Calculated mean nearest-neighbour distance and density of states near the Fermi level of films that contain niobium

Calculated values of mean nearest-neighbour distance and density of states near the Fermi level are given for 10 films that contain niobium. All calculations were carried out in SIESTA 5.4.2 at the PBE level.

```
crystal	crystal structure	film	mean nearest-neighbour distance (Å)	DOS within 0.2 eV of the Fermi level (states/eV per atom)
NbC(001)	rock salt	6.7 Å	2.1739	0.392
NbSbF(11-20)	R3m	4.6 Å	2.3754	0.401
TiNbO4(100)	Cmmm	13.2 Å	1.9263	0.468
TaNbSe8(100)	P422	6.0 Å	2.5427	0.504
TaNbAsP(010)	Imm2	10.3 Å	2.5399	0.565
TiNbRu2(110)	–	9 Å, Nb at the surface	2.6200	0.617
Ta2NbGe6(001)	C222	13.6 Å	2.6276	0.642
Nb2W3(110)	–	11 Å, Nb at the surface	2.7552	0.676
NbMo(110)	–	9 Å, Nb at the surface	2.7337	0.732
Nb2SnS(010)	Imm2	7.1 Å	2.5763	0.938
```

- A broad positive relation between density of states near the Fermi level and mean nearest-neighbour distance is observed: a higher density of states near the Fermi level mostly goes with a larger mean nearest-neighbour distance.
- A counterexample is Nb2SnS(010), whose density of states near the Fermi level (0.938 states/eV per atom) is higher than that of Ta2NbGe6(001) (0.642 states/eV per atom) but whose mean nearest-neighbour distance (2.5763 Å) is smaller than the value for Ta2NbGe6(001) (2.6276 Å).
- The mean nearest-neighbour distances range from 1.9263 Å for TiNbO4(100) to 2.7552 Å for Nb2W3(110).